For 10 crystals of two elements, the volume per atom and formation energy given here were computed at the PBEsol level using VASP.

```
crystal   structure  volume per atom (Å³)  formation energy (eV/atom)
RbI3         I4/mmm                 40.82                       -0.82
InCd          Fd-3m                 23.85                        0.07
Mg3Cd    Cu3Au type                 21.34                       -0.07
In7Pt3        Im-3m                 21.09                       -0.44
Nb3Tl         Pm-3n                 18.36                        0.14
Ga3Ag2        P-3m1                 18.28                        0.05
ZrRu2      P6_3/mmc                 16.04                       -0.36
Ti3Al4         C2/m                 15.89                       -0.27
Ga3Pt         Pm-3n                 15.52                       -0.30
PtRu         Pmn2_1                 14.20                        0.04
```

The formation energy is highest for Nb3Tl and lowest for RbI3, with values of 0.14 eV/atom and -0.82 eV/atom respectively. Within this table, knowing the formation energy of a crystal gives little indication of its volume per atom.